# Table of band gaps for crystals of space group Imm2

For 9 crystals of space group Imm2 I calculated the band gaps with HSE06, using VASP 6.6.1, and collected the results below. The crystal structures were relaxed with r2SCAN beforehand. Mean atomic mass comes from the formula alone, not from the calculations. These results don't show whether each crystal can be made. Some have only been described on paper.

```
crystal	band gap (eV)	mean atomic mass (u)
Y3AlInN5	1.98	48
Ag2GeS3	0.84	64
AlIn2N3	1.61	50
Al5Sb2As3	1.39	60
Na2LiLu3Rh3Sb3	0.59	104
AlGaInAs3	1.32	73
Y2ScAlInN5	1.94	43
AlGaInP3	2.25	51
AlGaInSb3	0.91	96
```

Of all the crystals here, Na2LiLu3Rh3Sb3 has the smallest band gap, 0.59 eV, and AlGaInP3 the largest, 2.25 eV. Crystals with a larger band gap mostly have a lower mean atomic mass, though not in every case. AlGaInP3 and Y2ScAlInN5 go against this. AlGaInP3 has the larger band gap of the two (2.25 eV against 1.94 eV), yet its mean atomic mass is higher: 51 u against 43 u. For the 6 crystals that contain indium, the band gap averages 1.67 eV. The others average 0.94 eV. Down one group: AlGaInP3 2.25 eV, AlGaInAs3 1.32 eV, AlGaInSb3 0.91 eV. The band gap decreases at each step.